The maximum atomic spin moment, change in volume per atom and distance to the site's neighbours given here for 6 strontium-doped crystals that contain oxygen came from r2SCAN calculations run in VASP 6.6.1.

| crystal | crystal structure | defect | max. spin moment of an atom (μB) | change in volume (%) | mean distance to neighbours (Å) |
|---|---|---|---|---|---|
| YTaO4 | P2/c | Sr-doped, cell of 24 atoms | 0.086 | 3.339 | 2.5138 |
| InGaZnO4 | R3m | Sr-doped, cell of 28 atoms | 0.078 | 2.900 | 2.4287 |
| YClO | P4/nmm | Sr-doped, cell of 24 atoms | 0.128 | 2.532 | 2.4949 |
| K2MoO4 | C2/m | Sr-doped, cell of 28 atoms | 0.629 | -0.895 | 2.5736 |
| KNO3 | R3m | Sr-doped, cell of 35 atoms | 0.120 | -1.659 | 2.6571 |
| KReO4 | I4_1/a | Sr-doped, cell of 24 atoms | 0.280 | -4.662 | 2.6437 |

At the two ends of the range of maximum atomic spin moment stood Sr-doped K2MoO4 with 0.629 μB and Sr-doped InGaZnO4 with 0.078 μB. Where the maximum atomic spin moment was larger, the change in volume per atom was mostly smaller. Sr-doped YTaO4 and Sr-doped InGaZnO4 did not fit this. The maximum atomic spin moment of Sr-doped YTaO4 was larger (0.086 μB against 0.078 μB), but its change in volume per atom, 3.339 %, was larger than the 2.900 % of Sr-doped InGaZnO4. The 3 crystals that contain potassium averaged 0.343 μB in maximum atomic spin moment, while all other crystals averaged 0.097 μB.